# Calculated formation energy, band gap, shear modulus and Poisson's ratio for crystals of space group Pmm2

The table lists the formation energy, band gap, shear modulus and Poisson's ratio of 15 crystals of space group Pmm2, calculated with PBE in GPAW.

```
crystal	formation energy (eV/atom)	band gap (eV)	shear modulus (GPa)	Poisson's ratio
BaCaHf2O6	-3.2606	3.542	74.6	0.2787
Al4As3P	-0.5175	1.354	41.4	0.2559
CaTi2PbO6	-2.7018	2.374	40.0	0.2630
AlGaSbP	-0.2786	0.274	36.5	0.2506
ZnSnAsP	-0.1935	0.000	34.4	0.2561
Al2In2SbAsP2	-0.3009	0.542	32.1	0.2675
CaCdPCl	-1.0016	0.000	22.1	0.2653
Zn2Cd2Te2SeS	-0.5395	0.493	19.1	0.3188
ZnCdHg2SeS3	-0.4432	0.164	18.3	0.3434
MgCdSeS	-0.9875	1.587	17.0	0.3470
CdHgSeS	-0.4222	0.000	15.1	0.3573
SrCdPCl	-0.9890	0.000	9.8	0.3619
CaCdSeS	-1.2127	1.703	8.5	0.4045
CaCdAsI	-0.7733	1.089	4.8	0.3779
CaMgAsI	-0.9239	1.066	4.7	0.4073
```

BaCaHf2O6 shows the highest shear modulus in the table (74.6 GPa). The lowest shear modulus belongs to CaMgAsI (4.7 GPa). In general, a higher Poisson's ratio goes with a lower shear modulus in this table. Compare BaCaHf2O6 and ZnSnAsP: the Poisson's ratio is 0.2787 for BaCaHf2O6 and 0.2561 for ZnSnAsP, so BaCaHf2O6 has the higher Poisson's ratio. Its shear modulus is nevertheless higher, at 74.6 GPa against 34.4 GPa. Averaged over the 8 crystals that contain cadmium, the shear modulus is 14.3 GPa. For the rest of the table the mean is 37.7 GPa.